Table of volume per atom and formation energy for crystals that contain bismuth

Volume per atom and formation energy of 7 crystals that contain bismuth, from PBEsol calculations in VASP 6.6.1.

| crystal | structure | volume per atom (Å³) | formation energy (eV/atom) |
|---|---|---|---|
| Ni3Sn2BiSb | Pm | 18.4 | −0.2050 |
| GaPbBiTe4 | I-4m2 | 33.3 | −0.0622 |
| CaZn2BiP | Pmmm | 22.8 | −0.3656 |
| Li2NbBiO6 | Amm2 | 14.9 | −1.7459 |
| GaBi3Br3 | Pm-3m | 31.4 | −0.2659 |
| TaSi2BiO8 | I-4m2 | 11.5 | −2.4678 |
| SiPbBi2 | R3m | 33.8 | 0.3826 |

Mostly, a crystal with a larger volume per atom also has a higher formation energy. Against the trend, CaZn2BiP has a larger volume per atom than Ni3Sn2BiSb, 22.8 Å³ against 18.4 Å³, while its formation energy of −0.3656 eV/atom is lower than the −0.2050 eV/atom of Ni3Sn2BiSb. SiPbBi2 has the largest volume per atom (33.8 Å³), and TaSi2BiO8 has the smallest volume per atom (11.5 Å³).